## Crystals of four elements: calculated formation energy and minimum direct gap

For 14 crystals of four elements, the formation energy and minimum direct gap were obtained from HSE06 calculations in VASP and are collected in the following table.

| crystal | structure | formation energy (eV/atom) | minimum direct gap (eV) |
|---|---|---|---|
| BaZrAl2O6 | R32 | -3.03 | 4.63 |
| ZrAl2PbO6 | R32 | -2.65 | 3.94 |
| Zr2TiSiO8 | Cmm2 | -3.21 | 3.87 |
| ZnAlNO | Pmc2_1 | -1.61 | 3.85 |
| Al2AgAsSe2 | I-4m2 | -0.71 | 1.89 |
| NaMg4As2P | P4/mmm | -0.66 | 1.73 |
| Cu2HgSiS4 | I-42m | -0.51 | 1.67 |
| ScAg2SbS4 | P2/m | -0.76 | 1.63 |
| ZnCd4Te4Se | I-4m2 | -0.61 | 1.47 |
| Al3Ga2InAs6 | P3m1 | -0.51 | 1.22 |
| MgSnSbP | I2_12_12_1 | -0.25 | 1.08 |
| AlAuHg2S4 | I-42m | -0.45 | 0.97 |
| In2Ag2TeSe3 | C2 | -0.52 | 0.96 |
| GaHgSbTe | R3m | -0.25 | 0.19 |

A larger minimum direct gap is generally accompanied by a lower formation energy, although the trend is not strict. An exception is found for NaMg4As2P and ScAg2SbS4. The minimum direct gap of NaMg4As2P is larger (1.73 eV against 1.63 eV), yet its formation energy is higher (-0.66 eV/atom against -0.76 eV/atom).